Calculations with r2SCAN, run in the unnamed code, provide the distance to the site's neighbours and gap between filled and empty levels of the 12 point defects in crystals that contain oxygen below.

| crystal | crystal structure | defect | mean distance to neighbours (Å) | gap between filled and empty levels (eV) |
|---|---|---|---|---|
| Ta2O5 | C2/c | Au-doped, cell of 42 atoms | 1.99 | 1.648 |
| CoSO4 | Cmcm | N-doped, cell of 36 atoms | 1.57 | 0.631 |
| ZrO2 | Pca2_1 | Sb-doped, cell of 48 atoms | 2.22 | 0.607 |
| Ba2LaRuO6 | P-1 | N-doped, cell of 40 atoms | 1.67 | 0.466 |
| ZrHf3O8 | Amm2 | Nb-doped, cell of 24 atoms | 2.00 | 0.391 |
| MgGaInO4 | R3m | Pb-doped, cell of 28 atoms | 2.33 | 0.000 |
| BaBiO3 | C2/m | Y-doped, cell of 30 atoms | 2.29 | 0.000 |
| ZnO | rock salt | 6.25% Y | 2.24 | 0.000 |
| WO3 | P4/nmm | Ti-doped, cell of 32 atoms | 1.90 | 0.000 |
| SrTiO3 | I4/mcm | Br-doped, cell of 40 atoms | 2.43 | 0.000 |
| ScVO4 | I4_1/a | 10% Pb | 2.03 | 0.000 |
| Sr2HfSnO6 | C2/m | 16.7% F | 2.31 | 0.000 |

As a rule, the gap between filled and empty levels is smaller where the distance to the site's neighbours is larger, with some exceptions. Against the trend, the gap between filled and empty levels of Sb-doped ZrO2 is larger than that of Ti-doped WO3, 0.607 eV against 0.000 eV, although its distance to the site's neighbours is larger, 2.22 Å against 1.90 Å. Au-doped Ta2O5 and Nb-doped ZrHf3O8 have nearly the same distance to the site's neighbours (1.99 Å and 2.00 Å) but clearly different gaps between filled and empty levels (1.648 eV and 0.391 eV).